# Results for films that contain carbon: electron affinity, minimum direct gap and ionisation energy

For each of 6 films that contain carbon, the table gives the electron affinity, minimum direct gap and ionisation energy as calculated with RPBE in GPAW. The crystal structures used here had been relaxed beforehand with PBE.

| crystal | crystal structure | film | electron affinity (eV) | minimum direct gap (eV) | ionisation energy (eV) |
|---|---|---|---|---|---|
| TiSiC2(11-20) | P3m1 | 8.1 Å | 3.178 | 1.012 | 4.2 |
| Si2GeC(11-20) | P3m1 | 7.0 Å | 4.190 | 0.275 | 4.5 |
| SiSnC2(11-20) | P6_3mc | 6.7 Å | 4.167 | 0.731 | 4.7 |
| SiC(10-10) | wurtzite | 5.4 Å, H-capped | 1.509 | 3.519 | 5.0 |
| Li2CO3(001) | C2/c | 5.8 Å | 1.013 | 4.920 | 5.8 |
| SiCO4(110) | C222_1 | 13.5 Å | 4.929 | 3.126 | 8.1 |

Of the crystals in the table, SiCO4(110) has the largest electron affinity, at 4.929 eV, and Li2CO3(001) has the smallest electron affinity, at 1.013 eV. The electron affinity and the minimum direct gap tend to move in opposite directions in this set. SiCO4(110) does not follow this: its electron affinity is larger than that of SiSnC2(11-20) (4.929 eV against 4.167 eV), yet its minimum direct gap is larger (3.126 eV against 0.731 eV).